**Calculated work function and density of states near the Fermi level for films that contain aluminium**

The table lists the work function and density of states near the Fermi level of 14 films that contain aluminium, as calculated with AM05 in SIESTA. The crystal structures were relaxed with PBEsol before these calculations.

```
crystal,crystal structure,film,work function (eV),DOS within 0.2 eV of the Fermi level (states/eV per atom)
AlNi(110),CsCl type,16.2 Å,4.58,0.48
VAlFeCo(110),F-43m,8.0 Å,4.46,0.82
Al2CuPt(001),P2_1,4.8 Å,4.46,0.35
Al4Ni3(001),C2/m,13.6 Å,4.16,0.50
Al2Cu(110),Pmmm,6.5 Å,4.14,0.41
AlCu(10-10),R-3m,7.1 Å,4.13,0.27
MgAl4(001),C2/m,18.7 Å,4.04,0.43
TiAl(110),Pmmm,9.5 Å,3.91,1.13
AlIn2Fe4(001),–,"10 Å, In at the surface",3.69,0.75
HfAlPd(110),half-Heusler,8.7 Å,3.54,0.99
AlWN2(11-20),P3m1,8.9 Å,3.51,0.28
Al3Fe4(001),–,"10 Å, Al at the surface",3.44,0.76
Zr2AlN(10-10),P6_3/mmc,14.0 Å,3.18,0.58
YAlSi(100),Cmcm,4.0 Å,3.15,0.47
```

For these crystals, the density of states near the Fermi level shows no clear dependence on the work function. A work function of 4.58 eV is calculated for AlNi(110), the largest value in the table. The smallest, 3.15 eV, belongs to YAlSi(100). Despite almost equal values of work function, 3.54 eV for HfAlPd(110) and 3.51 eV for AlWN2(11-20), the density of states near the Fermi level is 0.99 states/eV per atom for the one and 0.28 states/eV per atom for the other.